Crystals that contain tin compared by density of states near the Fermi level and density

LDA calculations in CP2K 2026.2 gave the density of states near the Fermi level and density listed here for 11 crystals that contain tin. The mean atomic mass follows directly from the formula.

| crystal | structure | DOS within 0.2 eV of the Fermi level (states/eV per atom) | density (g/cm³) | mean atomic mass (u) |
|---|---|---|---|---|
| Mg2Sn | antifluorite | 0.097 | 3.7 | 56 |
| SnC7 | Cm | 0.216 | 4.2 | 25 |
| SiSn | R3m | 0.102 | 4.7 | 73 |
| MgCd2Sn2S5 | Imm2 | 0.136 | 5.2 | 65 |
| SiSnC | Cm | 0.252 | 5.5 | 53 |
| SiGe5Sn4 | Imm2 | 0.055 | 5.6 | 87 |
| SnAs | I4mm | 0.255 | 6.8 | 97 |
| Sn2C | antifluorite | 0.289 | 6.9 | 83 |
| Co3SiSn3 | Cm | 0.590 | 8.3 | 80 |
| In3CuAg2Sn2 | Pm | 0.392 | 8.5 | 108 |
| Co2Sn3Pb | Fmm2 | 0.527 | 10.6 | 114 |

Broadly, density and density of states near the Fermi level rise together, so a higher density usually means a higher density of states near the Fermi level. The trend fails for SiGe5Sn4 against SnC7. With the higher density (5.6 g/cm³ against 4.2 g/cm³), SiGe5Sn4 has the lower density of states near the Fermi level (0.055 states/eV per atom against 0.216 states/eV per atom). Of all entries, Co3SiSn3 has the highest density of states near the Fermi level, at 0.590 states/eV per atom, while SiGe5Sn4 has the lowest, at 0.055 states/eV per atom.